The table below lists 12 crystals with the antifluorite structure with their elastic constant C11, lattice parameter a and longitudinal speed of sound, all calculated with LDA in SIESTA.

| crystal | C11 (GPa) | a (Å) | longitudinal speed of sound (km/s) |
|---|---|---|---|
| Co2P | 495.7 | 5.060 | 7.60 |
| Al2Ru | 197.4 | 5.766 | 5.99 |
| Ir2P | 666.0 | 5.514 | 5.35 |
| Al2Ir | 208.6 | 5.809 | 5.02 |
| Li2Se | 74.9 | 5.888 | 5.01 |
| Mg2Sn | 83.8 | 6.690 | 4.89 |
| Zn2Si | 118.3 | 5.748 | 4.78 |
| Mg2Pd | 106.6 | 6.189 | 4.63 |
| Mg2Cu | 83.1 | 6.136 | 4.33 |
| In2Pd | 132.2 | 6.310 | 3.89 |
| Mg2Pb | 72.4 | 6.786 | 3.77 |
| In2Cd | 56.9 | 6.743 | 2.76 |

There is a general tendency for the lattice parameter a to be smaller in crystals whose longitudinal speed of sound is higher. Not every pair follows this. Although Mg2Sn has a higher longitudinal speed of sound than Mg2Cu (4.89 km/s against 4.33 km/s), its lattice parameter a is larger (6.690 Å against 6.136 Å). If we separate out the 4 crystals that contain magnesium, their lattice parameter a averages 6.450 Å. For the rest, the average is 5.855 Å. The lattice parameter a ranges from 5.060 Å for Co2P up to 6.786 Å for Mg2Pb.